**Crystals of space group Cmmm that contain platinum, calculated formation energies**

Calculated values (PBEsol, VASP) of the formation energies are listed for 9 crystals of space group Cmmm that contain platinum. Unlike the other columns, the mean atomic mass is not a result of the calculations but of the formula.

| crystal | mean atomic mass (u) | formation energy (eV/atom) |
|---|---|---|
| Al4CuPt2Ir | 94.23 | -0.76 |
| Al14NiPt | 39.47 | -0.19 |
| Y2AlGaPt8 | 152.93 | -0.92 |
| Pt2PbO3 | 107.56 | -0.33 |
| LaCu2Pt3 | 141.87 | -0.62 |
| LaZn2Pt3 | 142.48 | -0.77 |
| MnFeNiPt | 91.14 | 0.00 |
| LaPd2Pt3 | 156.16 | -0.65 |
| ScNi4Pt | 79.13 | -0.39 |

Mean atomic mass and formation energy mostly run opposite: a higher mean atomic mass usually means a lower formation energy. This does not hold for LaCu2Pt3 and Al4CuPt2Ir. The mean atomic mass of LaCu2Pt3, 141.87 u, exceeds the 94.23 u of Al4CuPt2Ir, but the formation energy of LaCu2Pt3 is higher: -0.62 eV/atom against -0.76 eV/atom.